Crystals of two elements: maximum atomic spin moment, degree of spin polarisation near the Fermi level and density of states near the Fermi level

For 18 crystals of two elements, the maximum atomic spin moment, degree of spin polarisation near the Fermi level and density of states near the Fermi level were calculated with vdW-DF-C09, using SIESTA. The results are gathered in the table below. These calculations start from structures that had been relaxed with PBEsol, not with the method used for the values themselves.

```
crystal	structure	max. spin moment of an atom (μB)	degree of spin polarisation (%)	DOS within 0.2 eV of the Fermi level (states/eV per atom)
LaCo5	P6/mmm	1.366	73	1.64
ScCo5	P6/mmm	1.355	64	1.61
Co7Ru	P4/mmm	1.611	26	1.46
TaCo	WC type	0.640	16	1.44
NiAu	C2/m	0.355	58	1.22
Fe4Ni	I4/mmm	2.611	45	1.22
Co2Cu	I4/mcm	1.585	70	1.12
Co7Cu	C2/m	1.595	71	1.11
FePd	P3m1	2.842	69	1.01
Fe7Ni	Cmmm	2.332	20	1.00
AlRu3	Fm-3m	0.811	3	0.99
Ni3Cu4	I4/mmm	0.406	40	0.90
CoCu	P2/m	1.476	60	0.90
CoAg3	Cmmm	1.722	65	0.84
CoCu	CsCl type	1.350	73	0.83
GaFe3	Fm-3m	2.347	40	0.81
Fe2O3	R-3c	0.932	99	0.80
ScFe2	cubic Laves	1.493	17	0.71
```

The maximum atomic spin moment and the degree of spin polarisation near the Fermi level seem to vary independently of each other in this table. Co7Ru and Co7Cu have nearly the same maximum atomic spin moment (1.611 μB and 1.595 μB), but clearly different degrees of spin polarisation near the Fermi level: 26 % and 71 %.